## Calculated net spin moment per atom, volume per atom and formation energy for crystals that contain rhodium

This table lists the net spin moment per atom, volume per atom and formation energy of 16 crystals that contain rhodium. The values were calculated with PBE in VASP. The mean atomic mass column was not calculated. It comes from the formula of each crystal.

| crystal | structure | net moment per atom (μB) | volume per atom (Å³) | mean atomic mass (u) | formation energy (eV/atom) |
|---|---|---|---|---|---|
| NbCr2Rh3 | Pmma | 0.00 | 14.3 | 84 | -0.158 |
| BaFeRhGe9 | C2/c | 0.05 | 19.8 | 79 | -0.188 |
| BaFeRhSi9 | C2/c | 0.00 | 16.9 | 46 | -0.294 |
| Ni2PdRh11B6 | Cm | 0.00 | 11.5 | 71 | -0.245 |
| Ca8Mn3Rh2 | P4mm | 0.00 | 28.9 | 53 | 0.255 |
| Ni2Rh5Ir5B3 | Pmma | 0.00 | 12.3 | 108 | -0.059 |
| Ba8FeRh4 | Pm-3m | 0.00 | 34.9 | 120 | 0.077 |
| Ca2In2NiRh | P2_1/m | 0.00 | 21.8 | 79 | -0.433 |
| Li2FeRh2C2 | Pbam | 0.00 | 9.9 | 43 | 0.066 |
| Hf2FeRh5B2 | P4/mbm | 0.38 | 13.4 | 95 | -0.691 |
| CoRh3 | Cu3Au type | 0.76 | 13.5 | 92 | 0.049 |
| FeRh3Pb5 | Fmmm | 0.23 | 21.7 | 156 | 0.071 |
| Zn5CoRh2 | P-1 | 0.00 | 14.5 | 74 | -0.154 |
| La2Mn2RhSi5 | Ibam | 0.41 | 17.3 | 63 | -0.635 |
| MnIn5Rh2 | P-1 | 0.42 | 19.7 | 104 | -0.155 |
| Y5Mn4Rh11B4 | P4/mmm | 0.46 | 15.0 | 77 | -0.520 |

There is no obvious pattern linking the formation energy to the volume per atom in these data. The 3 crystals that contain barium have a mean volume per atom of 23.9 Å³. The other crystals have a mean volume per atom of 16.4 Å³. The table spans values of the volume per atom from 9.9 Å³ to 34.9 Å³. The top value is found for Ba8FeRh4. The bottom value is found for Li2FeRh2C2.